**Computed bulk modulus and effective electron mass of crystals with the half-Heusler structure**

The bulk modulus and effective electron mass shown here for 6 crystals with the half-Heusler structure were obtained by calculation, with vdW-DF-cx as the method and SIESTA 5.4.2 as the program.

```
crystal	bulk modulus (GPa)	electron mass (mₑ)
SrMgGe	36.0	0.088
CaMgGe	41.7	0.343
ScPdP	128.9	0.817
HfNiGe	143.0	0.631
HfNiSi	165.4	0.641
HfPtSi	181.8	1.021
```

- The largest effective electron mass in the table belongs to HfPtSi, at 1.021 mₑ, and the smallest to SrMgGe, at 0.088 mₑ.
- As a rule, though not a strict one, the crystals with a higher bulk modulus are also those with a larger effective electron mass.
- One exception is HfNiGe compared with ScPdP. Although the bulk modulus of HfNiGe is higher, at 143.0 GPa against 128.9 GPa, its effective electron mass of 0.631 mₑ is smaller than the 0.817 mₑ of ScPdP.
- Grouping by whether they contain germanium, we find a mean effective electron mass of 0.354 mₑ for the 3 that do and 0.826 mₑ for those that do not.